What follows are the calculated density and mean nearest-neighbour distance of 10 crystals of space group Pm. The method was PBEsol, and the program was VASP 6.6.1.

```
crystal	density (g/cm³)	mean nearest-neighbour distance (Å)
ZrPt3Si4	10.281	2.4732
In4Au4Sn3Sb	9.873	2.8330
TiNiW2Ge8	9.273	2.5467
Pt3SnTe2Se3S3	7.892	2.4808
Bi3As5Te6	7.409	2.8363
In4PN3	6.264	2.2034
Si2PbN4	6.232	1.8297
GaIn5Sb6	5.651	2.7656
Mg5Zn5Ag2	5.218	2.7712
Al7BSb4As4	4.129	2.4426
```

For this set of crystals, the density does not track the mean nearest-neighbour distance. A similar mean nearest-neighbour distance does not guarantee a similar density. Pt3SnTe2Se3S3 and Al7BSb4As4 show this, with mean nearest-neighbour distance values of 2.4808 Å and 2.4426 Å but density values of 7.892 g/cm³ and 4.129 g/cm³. The mean nearest-neighbour distance spans a range from 1.8297 Å for Si2PbN4 to 2.8363 Å for Bi3As5Te6.